# Crystals that contain chromium compared by degree of spin polarisation near the Fermi level, maximum atomic spin moment and Fermi velocity

Using PBE in Quantum ESPRESSO, we obtained the degree of spin polarisation near the Fermi level, maximum atomic spin moment and Fermi velocity of 15 crystals that contain chromium. The table shows them. The column for mean atomic mass is derived from the formula rather than calculated.

| crystal | structure | degree of spin polarisation (%) | max. spin moment of an atom (μB) | mean atomic mass (u) | mean Fermi velocity (×10⁵ m/s) |
|---|---|---|---|---|---|
| CrSi | CsCl type | 20.3 | 1.182 | 40 | 3.22 |
| CrWN2 | P-6m2 | 56.7 | 1.226 | 66 | 2.40 |
| TiCrC2 | P4/mmm | 51.4 | 1.352 | 31 | 2.94 |
| CrMoC2 | R-3m | 30.9 | 1.632 | 43 | 3.70 |
| CrCo3 | R-3m | 31.1 | 1.716 | 57 | 2.66 |
| HfCrCN | P4/mmm | 47.2 | 2.143 | 64 | 4.13 |
| Cr2AsP | P-6m2 | 25.4 | 2.144 | 52 | 3.36 |
| Cr2GaCo | Heusler | 67.1 | 2.257 | 58 | 1.78 |
| ZrCrRu2 | P4/mmm | 72.6 | 2.307 | 86 | 2.44 |
| ZrCrS2 | Pmm2 | 35.7 | 2.438 | 52 | 2.51 |
| CrFe2Ni | P4mm | 0.4 | 2.488 | 56 | 3.16 |
| TiCrTe2 | P-3m1 | 4.0 | 3.594 | 89 | 2.50 |
| MnCrSe2 | P-3m1 | 9.0 | 3.886 | 66 | 3.55 |
| MnCrTe2 | P4/mmm | 28.1 | 4.255 | 91 | 5.77 |
| MnCrTe2 | R3m | 88.6 | 4.290 | 91 | 3.50 |

For maximum atomic spin moment, MnCrTe2 (R3m) stands at the top with 4.290 μB. CrSi stands at the bottom with 1.182 μB. Mean atomic mass and maximum atomic spin moment mostly rise together. A higher mean atomic mass usually comes with a larger maximum atomic spin moment. CrWN2 and ZrCrS2 go against this trend. The mean atomic mass of CrWN2 is higher (66 u against 52 u). Yet its maximum atomic spin moment is smaller: 1.226 μB against 2.438 μB. HfCrCN and CrFe2Ni form another counterexample. The mean atomic mass of HfCrCN is higher (64 u against 56 u), while its maximum atomic spin moment is smaller (2.143 μB against 2.488 μB). The mean maximum atomic spin moment is 4.144 μB among the 3 crystals that contain manganese and 2.040 μB among the remaining ones.